### A table of crystals of four elements and their Young's modulus, transverse speed of sound and elastic constant C33

Here we look at 9 crystals of four elements. For each one, the table gives the Young's modulus, transverse speed of sound and elastic constant C33, calculated with PBE using VASP 6.6.1.

| crystal | structure | Young's modulus (GPa) | transverse speed of sound (km/s) | C33 (GPa) |
|---|---|---|---|---|
| CsCdIBr2 | P4/mmm | 26.7 | 1.495 | 38 |
| MgZn2CdTe4 | P3m1 | 41.4 | 1.778 | 74 |
| In5Sb2As2P | R3m | 43.5 | 1.762 | 86 |
| Zn4CdTeS4 | R3m | 66.6 | 2.365 | 113 |
| AlGa2AsP2 | P3m1 | 115.2 | 3.469 | 152 |
| HfTiPb2O6 | P4mm | 115.6 | 2.240 | 90 |
| RbLi6BiO6 | R-3m | 119.0 | 3.229 | 171 |
| Mg2ZnCdO4 | P4mm | 135.1 | 3.060 | 115 |
| Nb2MnCoSb2 | R3m | 199.6 | 3.023 | 254 |

The Young's modulus runs from 26.7 GPa for CsCdIBr2 up to 199.6 GPa for Nb2MnCoSb2. Crystals with a higher elastic constant C33 mostly have a higher Young's modulus as well.

Zn4CdTeS4 and HfTiPb2O6 go against this. With 113 GPa, Zn4CdTeS4 has the higher elastic constant C33 (for HfTiPb2O6 it is 90 GPa), but the Young's modulus of Zn4CdTeS4, 66.6 GPa, is lower than that of HfTiPb2O6, 115.6 GPa. Averaged over the 4 crystals that contain cadmium, the Young's modulus is 67.5 GPa. Over all the others, it is 118.6 GPa. A word of caution: whether all of these crystals can be made is not something these calculations can show. Some of them are only on paper.